### Young's modulus, bulk modulus and minimum optical phonon frequency of crystals of two elements

The table below gives the calculated Young's modulus, bulk modulus and minimum optical phonon frequency of 15 crystals of two elements, obtained with PBE in CP2K. Note on the columns: the mean atomic mass is taken from the formula, not calculated.

| crystal | structure | Young's modulus (GPa) | mean atomic mass (u) | bulk modulus (GPa) | min. optical phonon at Γ (cm⁻¹) |
|---|---|---|---|---|---|
| WC | WC type | 698.5 | 97.93 | 392.76 | 576 |
| TaW5 | Cmmm | 348.4 | 183.36 | 286.35 | 66 |
| NbW2 | I4/mmm | 301.0 | 153.53 | 256.77 | 153 |
| HfB2 | P6/mmm | 558.4 | 66.70 | 250.62 | 434 |
| WP | I4_1md | 310.6 | 107.41 | 241.53 | 113 |
| NbW | Cmmm | 216.2 | 138.37 | 233.14 | 163 |
| Co2P | antifluorite | 285.8 | 49.61 | 225.08 | 297 |
| NbP | WC type | 275.3 | 61.94 | 182.67 | 320 |
| ZnO | P4_2/mnm | 94.9 | 40.69 | 119.40 | 45 |
| La2O3 | P-3m1 | 100.6 | 65.16 | 115.12 | 99 |
| PtSn2 | fluorite | 68.4 | 144.17 | 88.12 | 120 |
| Ge3C | P-4m2 | 149.6 | 57.48 | 87.70 | 101 |
| SrHf7 | Pmm2 | 115.4 | 167.13 | 80.85 | 50 |
| SiPb3 | R3m | 31.1 | 162.42 | 31.68 | 23 |
| SnPb3 | R3m | 29.9 | 185.08 | 27.58 | 19 |

The highest Young's modulus belongs to WC (698.5 GPa), the lowest Young's modulus to SnPb3 (29.9 GPa). Crystals with a higher Young's modulus tend to have a higher bulk modulus as well. One exception is Ge3C, whose Young's modulus of 149.6 GPa is higher than the 94.9 GPa of ZnO, whilst its bulk modulus, 87.70 GPa, is lower than 119.40 GPa. A second case of this kind involves SrHf7 and PtSn2: with a Young's modulus of 115.4 GPa against 68.4 GPa, SrHf7 has the higher Young's modulus of the two, but a bulk modulus of 80.85 GPa, which is lower than the 88.12 GPa found for PtSn2. The mean Young's modulus is 374.9 GPa for the 5 crystals that contain tungsten and 170.9 GPa for the others.